The table lists the calculated electron affinity, ionisation energy, mean nearest-neighbour distance and minimum direct gap of 18 films with (001) faces, obtained with LDA in CP2K.

```
crystal	crystal structure	film	electron affinity (eV)	ionisation energy (eV)	mean nearest-neighbour distance (Å)	minimum direct gap (eV)
MgZnCdO3(001)	–	9 Å, Cd at the surface	4.65	4.797	2.09	0.2
Sn2PbSe3(001)	–	9 Å, Sn at the surface	4.32	4.619	2.87	0.3
PbS(001)	rock salt	14.6 Å	3.87	4.373	2.78	0.5
Zr3Si3Se4O8(001)	–	8 Å, Se at the surface	4.52	4.856	1.86	0.7
PbSe(001)	–	9 Å, Pb at the surface	4.04	4.770	2.90	0.7
CdBiS2Cl(001)	Pnma	6.3 Å	4.65	5.634	2.59	1.0
Mg2ZnO3(001)	–	9 Å, Mg at the surface	3.24	4.300	2.03	1.1
Al3In2N5(001)	–	10 Å, In at the surface	1.81	2.318	2.01	1.5
Zr3Si3S4O8(001)	–	8 Å, S at the surface	4.84	6.098	1.83	1.6
AlGaInN3(001)	P2_1	9.8 Å	4.69	6.383	1.89	1.7
Ti3SeO5(001)	–	14 Å, Se at the surface	5.28	6.650	1.88	1.8
Ti3SO5(001)	–	14 Å, S at the surface	5.44	7.184	1.86	2.1
KSClO3(001)	–	7 Å, S at the surface	3.71	5.889	1.75	2.2
ZrTiO4(001)	P2/c	10.3 Å	4.11	6.320	1.92	2.2
RbI(001)	–	8 Å, Rb at the surface	2.15	5.771	3.49	3.6
BiPO4(001)	Cmcm	10.8 Å	3.88	7.513	1.67	3.6
Al2Ge2O7(001)	C2/c	9.1 Å	4.47	8.158	1.72	3.7
AlN(001)	rock salt	10.1 Å	1.37	4.964	1.99	3.8
```

In the table, the largest minimum direct gap belongs to AlN(001) (3.8 eV) and the smallest minimum direct gap to MgZnCdO3(001) (0.2 eV). In general, the ionisation energy is higher for crystals whose minimum direct gap is larger. Compared with Ti3SeO5(001), AlN(001) has the larger minimum direct gap (3.8 eV against 1.8 eV), yet its ionisation energy is lower, at 4.964 eV against 6.650 eV. The same holds for Al3In2N5(001) and MgZnCdO3(001): although the minimum direct gap of Al3In2N5(001) (1.5 eV) is larger than that of MgZnCdO3(001) (0.2 eV), the ionisation energy of Al3In2N5(001) (2.318 eV) is lower than that of MgZnCdO3(001) (4.797 eV). The mean minimum direct gap is 0.5 eV for the 3 crystals that contain lead and 2.1 eV for the others.